**Table of mean nearest-neighbour distance and electron affinity for sheets that contain platinum**

The table below gives the mean nearest-neighbour distance and electron affinity of 10 sheets that contain platinum, calculated with PBE in GPAW 26.7.0.

```
crystal     mean nearest-neighbour distance (Å)  electron affinity (eV)
ZrPtS4                                   2.4603                   5.269
PtPbSe4                                  2.5888                   5.254
PtSnS4                                   2.4396                   4.906
Pt3Se4S2                                 2.4619                   4.424
PtSnTe4                                  2.7550                   4.766
PtSn2S6                                  2.4814                   4.886
Zr2PtSnSe8                               2.6117                   5.176
PtO2                                     2.0474                   5.295
Zr2PtSnS8                                2.4815                   5.457
Pt2TeS3                                  2.4501                   4.421
```

In this table, the electron affinity and the mean nearest-neighbour distance do not appear to be related in any clear way. The 3 crystals that contain zirconium have a mean electron affinity of 5.301 eV, the others one of 4.850 eV.